## Point defects in crystals that contain nitrogen: maximum atomic spin moment and maximum gap near the Fermi level

Let's look at 10 point defects in crystals that contain nitrogen. We use VASP with HSEsol to calculate their maximum atomic spin moment and maximum gap near the Fermi level, and the table sums them up. The geometry comes from another method: we relax each crystal structure with PBE before computing anything else.

| crystal | crystal structure | defect | max. spin moment of an atom (μB) | max. gap near the Fermi level (eV) |
|---|---|---|---|---|
| AlN | wurtzite | Sn-doped, cell of 36 atoms | 0.193 | 3.353 |
| Sn3N4 | P6_3/m | Sn vacancy, cell of 27 atoms | 0.671 | 0.634 |
| ScGaN2 | R-3m | Ga vacancy, +1% biaxial strain in the (0001) plane, cell of 27 atoms | 0.297 | 2.176 |
| Al2GaIn3N6 | P3m1 | Si-doped, cell of 36 atoms | 0.211 | 0.517 |
| AlGa5N6 | Cm | 10% Zn | 0.201 | 2.507 |
| Mg2SiGeN4 | Pc | N vacancy (site 3 of 4), cell of 31 atoms | 0.150 | 1.842 |
| Si2GeN4 | Cc | N vacancy (site 4 of 4), cell of 27 atoms | 0.148 | 1.421 |
| Zr2BrN2Cl | – | Bi-doped, sheet, cell of 24 atoms | 0.121 | 2.159 |
| SiGeSnN4 | Pm | Al-doped, cell of 28 atoms | 0.290 | 1.877 |
| ScAlInN3 | P3m1 | N vacancy (next to 3 In and 3 Sc), cell of 23 atoms | 0.118 | 1.666 |

If we scan the maximum atomic spin moment column, the Sn vacancy in Sn3N4 comes out on top and the N vacancy in ScAlInN3 ends up at the bottom. Knowing the maximum gap near the Fermi level of a crystal here tells us little about its maximum atomic spin moment.